The minimum optical phonon frequency and elastic constant C44 given here for 7 crystals that contain scandium are results of PBE calculations carried out with the unnamed plane-wave code.

| crystal | structure | min. optical phonon at Γ (cm⁻¹) | C44 (GPa) |
|---|---|---|---|
| MgScTlAg | F-43m | 77.4 | 43.21 |
| CsScMo2O8 | P-3m1 | 36.3 | 11.77 |
| LaScAlBiO6 | R3 | 82.4 | 43.90 |
| ScGa3C3 | P6_3/mmc | 73.3 | 106.99 |
| Y3ScRh4 | Im-3m | 73.2 | 40.12 |
| ScInN2 | P4/mmm | 145.6 | 126.32 |
| Y2ScAlN4 | I4/mmm | -279.1 | 138.51 |

ScInN2 has the highest minimum optical phonon frequency of the table, 145.6 cm⁻¹, and Y2ScAlN4 the lowest, -279.1 cm⁻¹. No clear relation between the elastic constant C44 and the minimum optical phonon frequency is seen in this table.

Negative entries among the phonon frequencies stand for imaginary modes, which show that the structure is unstable in this form. Calculations of this kind do not establish that every crystal listed can be synthesised, and some are known only as hypothetical structures.